9 crystals of space group P4/mmm, each with its heat capacity at 300 K, Young's modulus and density. The numbers come from my PBEsol calculations in VASP 6.6.1.

```
crystal  isobaric heat capacity at 300 K (J/(K·mol of atoms))  Young's modulus (GPa)  density (g/cm³)
AlCuIr2                                                    24                    283            15.12
WMo3                                                       24                    353            12.68
ZrHfN2                                                     20                    416            10.69
Ga2CoRu                                                    24                    255             9.98
ZrHfGe2                                                    24                    134             8.80
ScZrRu2                                                    24                    213             8.58
ScTiRu2                                                    24                    235             8.21
Y2AsP                                                      24                    144             5.15
ScAl2In                                                    24                    140             4.79
```

A higher density tends to go with a higher Young's modulus, though not in every case. One exception: AlCuIr2 has a higher density than ZrHfN2, 15.12 g/cm³ against 10.69 g/cm³, but its Young's modulus is lower, 283 GPa against 416 GPa.

ZrHfGe2 and ScTiRu2 break the tendency too. ZrHfGe2 has the higher density (8.80 g/cm³ against 8.21 g/cm³), yet its Young's modulus is lower (134 GPa against 235 GPa). The Young's modulus is highest for ZrHfN2, with 416 GPa, and lowest for ZrHfGe2, with 134 GPa.